Point defects in crystals that contain magnesium: distance to the site's neighbours and maximum atomic spin moment

The following table contains the distance to the site's neighbours and maximum atomic spin moment of 14 point defects in crystals that contain magnesium. None of the values are measured. They were obtained from calculations with PBE in VASP.

| crystal | crystal structure | defect | mean distance to neighbours (Å) | max. spin moment of an atom (μB) |
|---|---|---|---|---|
| MgSiN2 | Pna2_1 | 12.5% B | 1.6187 | 0.15 |
| Sr2MgB2O6 | C2/m | 16.7% Ge | 1.7752 | 0.28 |
| Mg2SiSnN4 | I-4 | Al-doped, cell of 32 atoms | 1.8935 | 0.07 |
| MgZn7O8 | Pm | 14.3% Cu | 2.0015 | 0.58 |
| MgZnO2 | Pmn2_1 | Cu-doped, cell of 32 atoms | 2.0135 | 0.59 |
| MgZn2O3 | P3m1 | 8.33% N | 2.0185 | 0.45 |
| MgZnCdO3 | P3m1 | Li-doped, cell of 24 atoms | 2.0554 | 0.11 |
| MgZnF4 | P-42_1m | Li-doped, cell of 24 atoms | 2.0759 | 0.10 |
| Mg2SiGeO6 | R3 | In-doped, cell of 40 atoms | 2.1354 | 0.08 |
| Mg2GeSnO6 | R3 | In-doped, cell of 40 atoms | 2.1982 | 0.14 |
| Mg2NbAlO6 | R3 | 12.5% Au | 2.3062 | 0.47 |
| MgF2 | Imma | Bi-doped, cell of 24 atoms | 2.4202 | 0.43 |
| BaMgSe2 | R-3m | P-doped, cell of 28 atoms | 2.7905 | 0.27 |
| MgTe | zinc blende | 3.7% Sb | 3.0610 | 0.22 |

For the crystals listed, the maximum atomic spin moment and the distance to the site's neighbours appear to vary independently of each other. Of all the entries, MgSiN2 with 12.5% B shows the smallest distance to the site's neighbours and MgTe with 3.7% Sb the largest, with values of 1.6187 Å and 3.0610 Å respectively.